Set out below are the work function, density of states near the Fermi level and maximum atomic spin moment of 9 films that contain iron. Every value was calculated with SIESTA 5.4.2, using LDA. All structures had been relaxed beforehand at the PBEsol level.

```
crystal,crystal structure,film,work function (eV),DOS within 0.2 eV of the Fermi level (states/eV per atom),max. spin moment of an atom (μB)
FeNi3(311),Cu3Au type,4.2 Å,4.739,1.09,3.0
Fe2Si(001),I4/mmm,8.8 Å,4.562,1.07,2.3
Zr2Fe3Rh5(110),–,"10 Å, Zr at the surface",3.767,1.06,3.1
FeCoNi2(110),Pmmm,6.0 Å,5.147,1.00,2.7
Fe3Sn(110),Fm-3m,4.2 Å,4.673,0.93,2.4
MnFeNiPd(110),Pmm2,8.5 Å,4.737,0.89,3.8
KMnFeAs2(110),Cmme,7.3 Å,3.755,0.76,2.8
Fe3NiB2(110),Fmm2,7.2 Å,4.582,0.75,2.7
Fe2MoB4(001),Immm,18.8 Å,4.766,0.57,1.6
```

The work function is largest for FeCoNi2(110), with 5.147 eV, and smallest for KMnFeAs2(110), with 3.755 eV. One looks in vain here for a systematic link between the work function and the maximum atomic spin moment. If one separates the 4 crystals that contain nickel from the others, the mean work function is 4.801 eV in the first group and 4.305 eV in the second. Although the work function of FeNi3(311), 4.739 eV, is close to that of Fe2MoB4(001), 4.766 eV, their maximum atomic spin moments differ markedly, at 3.0 μB and 1.6 μB.